Calculated lattice parameter a and maximum zone-centre phonon frequency without LO shift of crystals of space group Pmm2

You'll find 7 crystals of space group Pmm2 listed below together with their lattice parameter a and maximum zone-centre phonon frequency without LO shift, each calculated with PBE+D3 using CP2K.

```
crystal,a (Å),"max. phonon at Γ, no LO shift (cm⁻¹)"
In2Ag4SnSb,4.548,155
SrPbAsI,4.375,178
AlInBiAs,4.383,309
KCuAgI3,4.387,147
Al3InSb2As2,4.273,348
SrPbPI,4.289,271
Al4SbAsP2,4.039,400
```

Of all the crystals here, Al4SbAsP2 has the highest maximum zone-centre phonon frequency without LO shift (400 cm⁻¹) and KCuAgI3 the lowest (147 cm⁻¹). In most cases a larger lattice parameter a goes with a lower maximum zone-centre phonon frequency without LO shift, although there are exceptions. There are exceptions, such as In2Ag4SnSb compared with KCuAgI3. The lattice parameter a is larger for In2Ag4SnSb, at 4.548 Å rather than 4.387 Å, and yet the maximum zone-centre phonon frequency without LO shift is higher, at 155 cm⁻¹ rather than 147 cm⁻¹. If you take the 3 crystals that contain aluminium, their mean maximum zone-centre phonon frequency without LO shift comes to 352 cm⁻¹, against 188 cm⁻¹ for the remainder.